## Crystals of space group P3m1 that contain nitrogen: lattice parameter a and formation energy

For 8 crystals of space group P3m1 that contain nitrogen, we calculated the lattice parameter a and formation energy with vdW-DF-C09 in SIESTA, and the results are collected in the table below. From the formula alone, the mean atomic mass is fixed, so it is not a computed result.

```
crystal     mean atomic mass (u)   a (Å)  formation energy (eV/atom)
Al2InP2N                   40.79  3.7201                      −0.358
TaNbN2                     75.47  3.1360                      −1.156
MgSiN2                     20.10  3.1041                      −1.130
MgGeN2                     31.24  3.2434                      −0.642
Ga2In4Sb5N                101.79  4.3692                       0.064
MgSnN2                     42.76  3.4546                      −0.522
Al2BP2N                    23.45  3.3835                      −0.606
Al2GaP2N                   33.27  3.6304                      −0.556
```

A higher formation energy is, for most entries, accompanied by a larger lattice parameter a. For MgSiN2 and TaNbN2, the trend does not hold: the formation energy is −1.130 eV/atom for MgSiN2 and −1.156 eV/atom for TaNbN2, whereas the lattice parameter a is 3.1041 Å and 3.1360 Å, respectively, so the lattice parameter a of MgSiN2 is smaller. Among the crystals listed, the highest formation energy is found for Ga2In4Sb5N, at 0.064 eV/atom, while TaNbN2 has the lowest, at −1.156 eV/atom.